# Point defects in crystals that contain silver: calculated change in volume per atom and distance to the site's neighbours

Here I report calculated change in volume per atom and distance to the site's neighbours for 8 point defects in crystals that contain silver. All values come from r2SCAN calculations carried out in GPAW.

```
crystal	crystal structure	defect	change in volume (%)	mean distance to neighbours (Å)
AgBiTe2	R-3m	I-doped, cell of 28 atoms	0.930	3.2457
TiAg	P4/nmm	25% In	2.885	2.9618
Li2AgSn	F-43m	Mg-doped, cell of 32 atoms	1.399	2.9318
InCuAgPt	Pmmm	25% Zn	0.418	2.8403
BaAg2Ge2	I4/mmm	25% Ga	0.311	2.6832
AlAgS2	P3m1	25% Ge	1.578	2.5096
InAgS2	I-42d	25% Zn	-0.568	2.3677
Ag2PdO2	Immm	25% N	-1.526	2.0894
```

I find the largest change in volume per atom for TiAg with 25% In and the smallest for Ag2PdO2 with 25% N, at 2.885 % and -1.526 % respectively. In general, the distance to the site's neighbours is larger where the change in volume per atom is larger, although the trend is not strict. An exception is found for AlAgS2 with 25% Ge and I-doped AgBiTe2: the change in volume per atom of AlAgS2 with 25% Ge is larger (1.578 % against 0.930 %), yet its distance to the site's neighbours is smaller (2.5096 Å against 3.2457 Å).